This page collects calculated density and volume per atom for 7 elemental crystals. The calculations used PBEsol+D4 in GPAW 26.7.0.

```
crystal        density (g/cm³)  volume per atom (Å³)
Sb (hcp)                   8.0                 25.26
In (fcc)                   7.7                 24.67
Te (P3_121)                6.9                 30.60
Ge (I4_1/amd)              6.7                 17.91
Au (Pm-3m)                16.7                 19.54
Au (Cmcm)                 19.2                 17.03
Al (P6_3/mmc)              2.8                 15.85
```

- We see no clear pattern between density and volume per atom in this set.
- Density equals the mean atomic mass divided by the volume per atom. With mass in u and volume in Å³, multiply by 1.6605 to get g/cm³.
- Of all entries, Te has the largest volume per atom, 30.60 Å³. Al has the smallest one, 15.85 Å³.